Results for crystals of space group Pm-3m: Poisson's ratio, shear modulus and mean nearest-neighbour distance

For this table we calculated the Poisson's ratio, shear modulus and mean nearest-neighbour distance of 8 crystals of space group Pm-3m, using AM05 as implemented in SIESTA.

| crystal | Poisson's ratio | shear modulus (GPa) | mean nearest-neighbour distance (Å) |
|---|---|---|---|
| NbO | 0.25 | 160 | 2.097 |
| Y3InN | 0.20 | 69 | 2.585 |
| TiO | 0.38 | 58 | 2.021 |
| Ba3GeO | 0.23 | 27 | 2.897 |
| Rb3NaF4 | 0.27 | 15 | 2.745 |
| K4ICl3 | 0.26 | 8 | 3.311 |
| K4H3I | 0.23 | 7 | 3.214 |
| K4I3Cl | 0.26 | 6 | 3.498 |

On the whole, shear modulus and mean nearest-neighbour distance move in opposite directions here: a higher shear modulus usually comes with a smaller mean nearest-neighbour distance. The trend does not hold for NbO and TiO. NbO has a higher shear modulus than TiO (160 GPa and 58 GPa). Its mean nearest-neighbour distance of 2.097 Å is still larger than the 2.021 Å of TiO. Of all entries, TiO has the smallest mean nearest-neighbour distance and K4I3Cl the largest, at 2.021 Å and 3.498 Å respectively.